Using CP2K 2026.2, we computed the density of states near the Fermi level and work function of 10 films with (010) faces at the LDA level. The results are listed in the table. The structures entering the calculations were taken from an earlier relaxation with PBEsol.

```
crystal       crystal structure                    film  DOS within 0.2 eV of the Fermi level (states/eV per atom)  work function (eV)
ZrSi(010)                  Cmcm                  14.8 Å                                                       0.71                 3.6
V2C(010)                   Pbcn                  11.4 Å                                                       0.81                 3.9
MgAl5(010)                    –  7 Å, Al at the surface                                                       0.47                 4.0
ZrP2(010)                  Pnma                   5.2 Å                                                       0.24                 4.5
GaInSb2(010)                 Cm                  11.4 Å                                                       0.41                 4.5
TiCoSi(010)                Pnma                   7.3 Å                                                       0.96                 4.7
Ni2SiGe(010)             Pmn2_1                   5.2 Å                                                       0.63                 4.7
TiAs2(010)                 Pnnm                   9.8 Å                                                       0.71                 4.8
NiAs(010)                Cmc2_1                  10.8 Å                                                       0.54                 5.0
FeB4(010)                  Pnnm                   7.9 Å                                                       0.34                 6.1
```

Of all entries, the density of states near the Fermi level is highest for TiCoSi(010), at 0.96 states/eV per atom, and lowest for ZrP2(010), at 0.24 states/eV per atom. Within this set, the density of states near the Fermi level and the work function show no clear relation to each other. For the 3 crystals that contain silicon, we obtain a mean density of states near the Fermi level of 0.77 states/eV per atom, while the rest average 0.50 states/eV per atom.